Table of minimum direct gaps for crystals of four elements

Using VASP with r2SCAN+rVV10, the minimum direct gaps were computed for 9 crystals of four elements. The table below summarises the results. Before these calculations, the structures had been relaxed using PBEsol. The column of mean atomic mass followed from the formula alone and was not part of the calculated results.

| crystal | structure | mean atomic mass (u) | minimum direct gap (eV) |
|---|---|---|---|
| Ag2TeH2O | Pm | 60 | 0.305 |
| Sr2TaInO6 | I4/m | 57 | 4.867 |
| Ba2ZrTiO6 | P4mm | 51 | 2.912 |
| YAlIn2N4 | Pm | 50 | 1.037 |
| Y2Ga3InN6 | P31m | 49 | 1.616 |
| BaSrTi2O6 | Amm2 | 42 | 2.641 |
| Al2GaInN4 | P-42m | 37 | 2.366 |
| YSc3GaN5 | R3m | 36 | 1.594 |
| GaBPN | P3m1 | 31 | 0.735 |

No crystal in the table exceeded Sr2TaInO6 in minimum direct gap (4.867 eV), and none fell below Ag2TeH2O (0.305 eV). The mean atomic mass and the minimum direct gap did not appear to be related in any clear way for these crystals. The minimum direct gap of Ba2ZrTiO6 was 2.912 eV and that of YAlIn2N4 was 1.037 eV, a clear difference, while their mean atomic mass was nearly equal at 51 u and 50 u. For the 4 crystals in the table that contain oxygen, the minimum direct gap averaged 2.681 eV. The remaining crystals averaged 1.470 eV.